## Change in volume per atom and distance to the site's neighbours of point defects in crystals that contain selenium

For this part of the report we calculated the change in volume per atom and distance to the site's neighbours of 13 point defects in crystals that contain selenium using SevenNet-l3i5+D3(BJ) in SevenNet, and the results are collected in the table.

```
crystal,crystal structure,defect,change in volume (%),mean distance to neighbours (Å)
Sn4Se3S5,Pm,"I-doped, cell of 24 atoms",3.26,3.0436
In4TeSe2S,P3m1,"Bi-doped, cell of 32 atoms",1.97,2.9038
Ga4Te2SeS,P3m1,"Cl-doped, cell of 32 atoms",1.59,2.6886
GaIn3Se3S,P3m1,"16.7% Sb, −1.5% biaxial strain in the (0001) plane",1.29,2.6510
Zr2Hf3Se7S3,P3m1,"Br-doped, cell of 45 atoms",0.77,2.8170
GaInSe2,P6_3mc,"Ge-doped, −1.5% biaxial strain in the (0001) plane, cell of 32 atoms",0.54,2.5665
Al4TeSeS2,P3m1,"Cl-doped, cell of 32 atoms",0.37,2.5036
RbLuSe2,R-3m,"As-doped, cell of 28 atoms",0.19,2.7977
Al2Ga2Se3S,P3m1,"P-doped, cell of 48 atoms",0.06,2.3008
Ga4Se3S,P3m1,"Fe-doped, cell of 48 atoms",-0.29,2.3367
InSe,P6_3/mmc,"Hf-doped, cell of 32 atoms",-0.72,2.6246
MgZnSe2,Cm,"Ni-doped, +0.8% biaxial strain in the (10-10) plane, cell of 32 atoms",-0.81,2.3712
ZrHfSe2S2,P-3m1,"V-doped, cell of 24 atoms",-2.98,2.4631
```

The change in volume per atom ranges from -2.98 % for V-doped ZrHfSe2S2 up to 3.26 % for I-doped Sn4Se3S5. In general, the distance to the site's neighbours and the change in volume per atom go up together, although not in every case. V-doped ZrHfSe2S2 and P-doped Al2Ga2Se3S depart from this pattern. The distance to the site's neighbours is larger for V-doped ZrHfSe2S2 (2.4631 Å) than for P-doped Al2Ga2Se3S (2.3008 Å), yet the change in volume per atom of V-doped ZrHfSe2S2, at -2.98 %, is smaller than the 0.06 % found for P-doped Al2Ga2Se3S.